# Calculated refractive index, minimum direct gap, lattice parameter a and static permittivity of crystals with the spinel structure

In the table, 10 crystals with the spinel structure appear with their refractive index, minimum direct gap, lattice parameter a and static permittivity. Each value was calculated with PBEsol in Quantum ESPRESSO 7.5.

```
crystal   long-wavelength refractive index  minimum direct gap (eV)    a (Å)  static relative permittivity
La2MgS4                               2.35                      1.6  11.5359                         15.06
In2CdS4                               2.72                      1.3  10.8440                         13.44
MgIn2S4                               2.52                      1.7  10.7503                         12.15
MgSc2S4                               2.57                      1.5  10.5747                         15.65
ZnAl2Se4                              2.87                      1.6  10.5502                         12.90
Al2CdS4                               2.55                      2.5  10.2541                         11.13
Na2MoO4                               1.72                      4.5   9.0951                          6.29
Mg2SnO4                               1.97                      2.0   8.5861                          9.80
CdAl2O4                               1.94                      2.8   8.3945                          9.61
Mg2GeO4                               1.85                      3.2   8.2708                          8.60
```

The table showed a tendency for the lattice parameter a to be larger in crystals whose static permittivity was higher. Comparing MgSc2S4 with In2CdS4 gave a counterexample. The static permittivity of MgSc2S4, 15.65, was higher than that of In2CdS4, 13.44, whereas its lattice parameter a, 10.5747 Å, was smaller than the 10.8440 Å found for In2CdS4.

We also recorded an exception for CdAl2O4 against Na2MoO4. With static permittivity values of 9.61 and 6.29, CdAl2O4 was the one with the higher static permittivity, but its lattice parameter a (8.3945 Å) was smaller than that of Na2MoO4 (9.0951 Å). Reading down the column, we found the largest lattice parameter a for La2MgS4 (11.5359 Å) and the smallest lattice parameter a for Mg2GeO4 (8.2708 Å).